The maximum gap near the Fermi level, distance to the site's neighbours and change in volume per atom of 13 magnesium-doped crystals are listed in the table below. All values were calculated with PBEsol in VASP.

| crystal | crystal structure | defect | max. gap near the Fermi level (eV) | mean distance to neighbours (Å) | change in volume (%) |
|---|---|---|---|---|---|
| SrTiO3 | cubic perovskite | Mg-doped, cell of 40 atoms | 1.836 | 2.7143 | -0.889 |
| AlN | zinc blende | Mg-doped, cell of 32 atoms | 3.182 | 2.0392 | 1.478 |
| Al2GaInSb4 | Cm | Mg-doped, cell of 32 atoms | 0.491 | 2.7629 | -0.359 |
| BaLiF3 | cubic perovskite | Mg-doped, cell of 40 atoms | 6.681 | 1.9536 | 2.072 |
| ZnS | P6_3mc | Mg-doped, cell of 36 atoms | 2.148 | 2.4154 | 0.910 |
| Al2GaInN4 | P3m1 | Mg-doped, cell of 32 atoms | 1.518 | 2.0493 | 0.675 |
| LiH | rock salt | Mg-doped, cell of 54 atoms | 2.772 | 1.9703 | 1.566 |
| LiAlO2 | P4_12_12 | Mg-doped, cell of 32 atoms | 4.189 | 2.0087 | 2.955 |
| ZnSnO3 | R32 | Mg-doped, cell of 40 atoms | 1.220 | 2.1144 | -0.102 |
| Al5InN6 | P3m1 | Mg-doped, cell of 48 atoms | 1.877 | 2.0187 | -1.155 |
| LiTaO3 | R3c | Mg-doped, cell of 40 atoms | 3.556 | 2.1169 | 1.108 |
| BiFeO3 | R3c | Mg-doped, cell of 30 atoms | 0.327 | 2.1813 | -4.122 |
| AlInAsP | R3m | Mg-doped, −1.5% biaxial strain in the (0001) plane, cell of 28 atoms | 0.754 | 2.5154 | 0.417 |

An inverse relation between maximum gap near the Fermi level and distance to the site's neighbours is seen: the crystals with a larger maximum gap near the Fermi level mostly show a smaller distance to the site's neighbours. Counter to the trend, Mg-doped LiTaO3 shows a distance to the site's neighbours of 2.1169 Å, which is larger than the 2.0187 Å found for Mg-doped Al5InN6, even though Mg-doped LiTaO3 has the larger maximum gap near the Fermi level (3.556 eV against 1.877 eV).